Below are the mean nearest-neighbour distance, in-plane Young's modulus and band gap for 12 single layers that contain sulfur. All values come from LDA calculations that I ran in SIESTA 5.4.2.

```
crystal	mean nearest-neighbour distance (Å)	in-plane Young's modulus (N/m)	band gap (eV)
HfS2	2.511	87.4	1.0
TaS2	2.442	110.7	0.0
GaInS2	2.424	68.6	2.2
InS	2.513	57.9	2.1
Tl2S	2.861	14.4	1.2
BiSbTe2S	2.920	58.2	1.2
NbS2	2.456	93.7	0.0
NbSeS	2.497	92.4	0.0
GeSeS	2.474	55.0	0.0
WS2	2.394	151.8	2.0
InBiTe2S	2.863	59.9	0.5
WSeS	2.444	138.1	1.9
```

Crystals with a higher in-plane Young's modulus tend to have a smaller mean nearest-neighbour distance, though not in every case. One exception is NbS2: its in-plane Young's modulus is higher than that of GaInS2 (93.7 N/m against 68.6 N/m), yet its mean nearest-neighbour distance is larger (2.456 Å against 2.424 Å). Of all entries, WS2 shows the highest in-plane Young's modulus (151.8 N/m), while Tl2S shows the lowest in-plane Young's modulus (14.4 N/m).